For 6 crystals of space group Fd-3m that contain phosphorus, the formation energy, lattice parameter a and density were calculated with PBE, using VASP 6.6.1. The values are given in the table below. The mean atomic mass in the table is not a result of the calculations but follows from the formula.

| crystal | formation energy (eV/atom) | a (Å) | mean atomic mass (u) | density (g/cm³) |
|---|---|---|---|---|
| NaSbP2 | 0.828 | 11.47 | 51.67 | 1.8 |
| KSbP2 | 0.572 | 11.50 | 55.70 | 1.9 |
| RbSbP2 | 0.507 | 11.51 | 67.29 | 2.3 |
| CsSbP2 | 0.421 | 11.52 | 79.15 | 2.7 |
| AgPO3 | -1.141 | 9.28 | 37.37 | 6.2 |
| Pb2P2O7 | -1.085 | 10.08 | 53.49 | 7.6 |

As a rule, the crystals with the larger lattice parameter a are also those with the higher mean atomic mass. This does not hold for NaSbP2 and Pb2P2O7. The lattice parameter a of NaSbP2 is larger (11.47 Å against 10.08 Å), but its mean atomic mass is lower (51.67 u against 53.49 u). For NaSbP2 and CsSbP2, the lattice parameter a is almost equal (11.47 Å and 11.52 Å), while the mean atomic mass is clearly not (51.67 u and 79.15 u).